Using Quantum ESPRESSO 7.5 at the PBE level, I obtained the minimum direct gap and surface energy for 10 films with (110) faces, as tabulated below.

| crystal | crystal structure | film | minimum direct gap (eV) | surface energy (J/m²) |
|---|---|---|---|---|
| InSb(110) | zinc blende | 9.4 Å | 0.71 | 0.349 |
| BP(110) | zinc blende | 20.9 Å | 1.43 | 1.963 |
| BaO(110) | rock salt | 11.9 Å | 1.74 | 0.650 |
| SrTe(110) | rock salt | 9.5 Å | 1.83 | 0.549 |
| TiO2(110) | rutile | 6.6 Å | 2.37 | 0.271 |
| LiAgF2(110) | I-42d | 5.5 Å | 2.38 | 0.280 |
| SiS2(110) | I-42d | 8.0 Å | 2.39 | 0.558 |
| TaAlO4(110) | I4_1md | 4.6 Å | 3.92 | 0.933 |
| NaCl(110) | rock salt | 12.1 Å | 4.30 | 0.318 |
| LiBO2(110) | I-42d | 4.5 Å | 5.38 | 0.679 |

Sorting the crystals by minimum direct gap reveals no clear pattern in the surface energy.